Here we collect the volume per atom and density of 12 crystals of space group P6/mmm that contain lead. The values come from calculations with PBE, run in VASP 6.6.1. The mean atomic mass comes from the chemical formula, not from the calculations.

```json
[
  {"crystal": "W2Pb", "volume per atom (Å³)": 19.44, "mean atomic mass (u)": 191.6, "density (g/cm³)": 16.4},
  {"crystal": "TaPb2", "volume per atom (Å³)": 25.12, "mean atomic mass (u)": 198.4, "density (g/cm³)": 13.1},
  {"crystal": "MoPb2", "volume per atom (Å³)": 24.38, "mean atomic mass (u)": 170.1, "density (g/cm³)": 11.6},
  {"crystal": "HfPb4O", "volume per atom (Å³)": 25.16, "mean atomic mass (u)": 170.5, "density (g/cm³)": 11.3},
  {"crystal": "Tl2Pb", "volume per atom (Å³)": 31.85, "mean atomic mass (u)": 205.3, "density (g/cm³)": 10.7},
  {"crystal": "Pb2O", "volume per atom (Å³)": 23.70, "mean atomic mass (u)": 143.5, "density (g/cm³)": 10.1},
  {"crystal": "ZnPb2", "volume per atom (Å³)": 28.53, "mean atomic mass (u)": 159.9, "density (g/cm³)": 9.3},
  {"crystal": "Fe2PbO", "volume per atom (Å³)": 16.08, "mean atomic mass (u)": 83.7, "density (g/cm³)": 8.6},
  {"crystal": "Pb4H", "volume per atom (Å³)": 32.34, "mean atomic mass (u)": 166.0, "density (g/cm³)": 8.5},
  {"crystal": "NdPb2As3", "volume per atom (Å³)": 27.12, "mean atomic mass (u)": 130.6, "density (g/cm³)": 8.0},
  {"crystal": "ZrPb2O5", "volume per atom (Å³)": 18.11, "mean atomic mass (u)": 73.2, "density (g/cm³)": 6.7},
  {"crystal": "Cs3Pb2S3", "volume per atom (Å³)": 66.62, "mean atomic mass (u)": 113.7, "density (g/cm³)": 2.8}
]
```

- The density is highest for W2Pb, at 16.4 g/cm³. It is lowest for Cs3Pb2S3, at 2.8 g/cm³.
- The mean atomic mass and the density tend to rise together. A higher mean atomic mass usually goes with a higher density.
- Tl2Pb and W2Pb break the pattern. The mean atomic mass is 205.3 u for Tl2Pb and 191.6 u for W2Pb. The density is 10.7 g/cm³ for Tl2Pb and 16.4 g/cm³ for W2Pb, so that of Tl2Pb is lower.
- Tl2Pb has heavier atoms, yet it is less dense than W2Pb. Its atoms take up more room, at 31.85 Å³ against 19.44 Å³. That accounts for the difference.

Volumes from PBE are usually slightly larger than measured ones, so densities are slightly too low.